**Calculated maximum atomic spin moment, density of states near the Fermi level and degree of spin polarisation near the Fermi level for crystals of three elements**

The table lists maximum atomic spin moment, density of states near the Fermi level and degree of spin polarisation near the Fermi level for 8 crystals of three elements, all calculated with PBEsol in Quantum ESPRESSO 7.5. These calculations use geometries relaxed earlier with PBE.

```json
[
  {"crystal": "ZrCoH3", "structure": "Cmcm", "max. spin moment of an atom (μB)": 0.4, "DOS within 0.2 eV of the Fermi level (states/eV per atom)": 0.445, "degree of spin polarisation (%)": 4.3},
  {"crystal": "Sr2RuO4", "structure": "I4/mmm", "max. spin moment of an atom (μB)": 0.1, "DOS within 0.2 eV of the Fermi level (states/eV per atom)": 0.492, "degree of spin polarisation (%)": 7.3},
  {"crystal": "CrHg2O4", "structure": "I4/mmm", "max. spin moment of an atom (μB)": 0.8, "DOS within 0.2 eV of the Fermi level (states/eV per atom)": 0.342, "degree of spin polarisation (%)": 17.6},
  {"crystal": "Ru4SiGe", "structure": "P-6m2", "max. spin moment of an atom (μB)": 0.4, "DOS within 0.2 eV of the Fermi level (states/eV per atom)": 1.406, "degree of spin polarisation (%)": 22.9},
  {"crystal": "Zr2VN3", "structure": "I4/mmm", "max. spin moment of an atom (μB)": 1.0, "DOS within 0.2 eV of the Fermi level (states/eV per atom)": 0.554, "degree of spin polarisation (%)": 33.7},
  {"crystal": "MgOsO3", "structure": "R-3", "max. spin moment of an atom (μB)": 0.5, "DOS within 0.2 eV of the Fermi level (states/eV per atom)": 0.501, "degree of spin polarisation (%)": 44.1},
  {"crystal": "Fe2Ag3Pd3", "structure": "P4mm", "max. spin moment of an atom (μB)": 3.3, "DOS within 0.2 eV of the Fermi level (states/eV per atom)": 1.294, "degree of spin polarisation (%)": 76.0},
  {"crystal": "CrCd2O4", "structure": "I4/mmm", "max. spin moment of an atom (μB)": 1.5, "DOS within 0.2 eV of the Fermi level (states/eV per atom)": 0.324, "degree of spin polarisation (%)": 84.2}
]
```

Most crystals with a larger maximum atomic spin moment have a higher degree of spin polarisation near the Fermi level too, but the trend is not strict. ZrCoH3 goes against this: its maximum atomic spin moment is larger than that of Sr2RuO4 (0.4 μB against 0.1 μB), yet its degree of spin polarisation near the Fermi level of 4.3 % is lower than the 7.3 % of Sr2RuO4. The largest maximum atomic spin moment in the table is that of Fe2Ag3Pd3 (3.3 μB), the smallest that of Sr2RuO4 (0.1 μB).